For 6 crystals that contain calcium, the volume per atom, elastic constant C12 and Poisson's ratio were calculated with r2SCAN using the unnamed plane-wave code. The results are tabulated below.

```
crystal           structure  volume per atom (Å³)  C12 (GPa)  Poisson's ratio
Ca2CdHgS4              P3m1                 28.31         43            0.417
CaMgGe         half-Heusler                 25.73         16            0.214
Ca3SiN                Pm-3m                 21.90         38            0.224
Ca3MgO4              P4/mmm                 12.83         65            0.213
CaNbO3     cubic perovskite                 12.77         97            0.339
BaCaTi2O6             Fm-3m                 12.12        111            0.239
```

The volume per atom was largest for Ca2CdHgS4, with 28.31 Å³, and smallest for BaCaTi2O6, with 12.12 Å³. Crystals with a higher elastic constant C12 mostly had a smaller volume per atom.

Ca2CdHgS4 (elastic constant C12 43 GPa, volume per atom 28.31 Å³) and CaMgGe (elastic constant C12 16 GPa, volume per atom 25.73 Å³) did not fit: the crystal with the higher elastic constant C12 had the larger volume per atom. The 3 crystals that contain oxygen had a mean volume per atom of 12.57 Å³. The others had a mean of 25.31 Å³.